# Work function and surface energy of films that contain copper: calculated values

The table lists the work function and surface energy of 12 films that contain copper, as calculated at the PBEsol level with GPAW 26.7.0.

| crystal | crystal structure | film | work function (eV) | surface energy (J/m²) |
|---|---|---|---|---|
| Ce2ZnCu3(010) | Cm | 4.4 Å | 3.54 | 1.41 |
| LiInCuAu(110) | F-43m | 6.6 Å | 3.90 | 0.88 |
| Cu3AuSn4(10-10) | P-3m1 | 10.8 Å | 4.40 | 0.89 |
| BaCu2As2(101) | I4/mmm | 11.8 Å | 4.44 | 0.71 |
| Al4CuRu(11-20) | R-3m | 8.2 Å | 4.48 | 1.52 |
| CuAg2Sn(010) | P2_1/m | 4.5 Å | 4.49 | 0.86 |
| Al2Cu(110) | antifluorite | 12.2 Å | 4.52 | 1.43 |
| NiCu2(100) | Immm | 5.0 Å | 4.61 | 2.19 |
| Zn2Cu5(001) | C2/m | 11.6 Å | 4.62 | 1.77 |
| NiCu(11-20) | R-3m | 5.0 Å | 4.65 | 2.41 |
| CoCu4(100) | C2/m | 7.3 Å | 4.78 | 2.06 |
| Cu3Pd(111) | Cu3Au type | 6.3 Å | 5.07 | 1.61 |

A larger work function is, in most cases, accompanied by a higher surface energy. A departure from this tendency is seen for BaCu2As2(101) and Ce2ZnCu3(010). Although the work function of BaCu2As2(101) (4.44 eV) is larger than that of Ce2ZnCu3(010) (3.54 eV), its surface energy is lower, at 0.71 J/m² against 1.41 J/m². The work function ranges from 3.54 eV for Ce2ZnCu3(010) to 5.07 eV for Cu3Pd(111). For BaCu2As2(101) and Al4CuRu(11-20), the work function is nearly identical (4.44 eV and 4.48 eV), but the surface energy differs markedly (0.71 J/m² and 1.52 J/m²).